# Screening films that contain zinc by work function and mean nearest-neighbour distance

The table below lists the work function and mean nearest-neighbour distance of 11 films that contain zinc, calculated with PBE in Quantum ESPRESSO 7.5.

\begin{tabular}{lrrrr}
\hline
crystal & crystal structure & film & work function (eV) & mean nearest-neighbour distance (Å) \\
\hline
SrHfZn2(110) & P4/mmm & 7.4 Å & 3.16 & 2.926 \\
Sr2ZnNiP2F2(100) & – & 8 Å, Ni at the surface & 3.76 & 2.330 \\
ZnO(110) & rock salt & 4.6 Å & 4.97 & 2.112 \\
ZnCd(11-20) & WC type & 7.3 Å & 4.01 & 2.759 \\
MnZn3(111) & Cu3Au type & 6.6 Å & 4.35 & 2.680 \\
Zn3Ag2(10-10) & – & 12 Å, Ag at the surface & 4.65 & 2.656 \\
Ti2ZnPd(110) & P4mm & 9.0 Å & 4.32 & 2.636 \\
ZnBe3O4(010) & Amm2 & 10.2 Å & 4.62 & 1.629 \\
ZnNi(110) & P4/mmm & 11.5 Å & 4.49 & 2.493 \\
CaZnCd(010) & Ima2 & 8.0 Å & 2.94 & 2.861 \\
Li3Zn2Al5(110) & – & 11 Å, Zn at the surface & 4.22 & 2.725 \\
\hline
\end{tabular}

In this set, a larger mean nearest-neighbour distance generally comes with a smaller work function, although the relation is not strict. MnZn3(111) goes against the trend when set beside Sr2ZnNiP2F2(100). Its mean nearest-neighbour distance is larger, 2.680 Å against 2.330 Å, while its work function is larger, 4.35 eV against 3.76 eV. ZnO(110) has the largest work function in the set, at 4.97 eV, while the smallest work function belongs to CaZnCd(010), at 2.94 eV.